Crystals of space group C2/m, calculated Young's modulus and transverse speed of sound

The following table contains calculated Young's modulus and transverse speed of sound for 10 crystals of space group C2/m. The calculations used r2SCAN as implemented in the unnamed code.

```
crystal     Young's modulus (GPa)  transverse speed of sound (km/s)
SiC                           394                             7.396
Hf2Nb4C3                      281                             3.404
TaIr5                         513                             3.080
SiSn                          104                             3.054
ReGe2                         262                             3.037
Sc2InCu3O6                    119                             2.895
NbCo4Mo                       197                             2.828
HfZn3AlGa2                    134                             2.717
TaPt5                         262                             2.179
CdPbS2                         74                             2.043
```

In general, the transverse speed of sound is higher where the Young's modulus is higher. TaPt5 departs from this tendency: its Young's modulus is higher than that of SiSn (262 GPa against 104 GPa), yet its transverse speed of sound is lower (2.179 km/s against 3.054 km/s). The highest and lowest values of the transverse speed of sound are those of SiC (7.396 km/s) and CdPbS2 (2.043 km/s).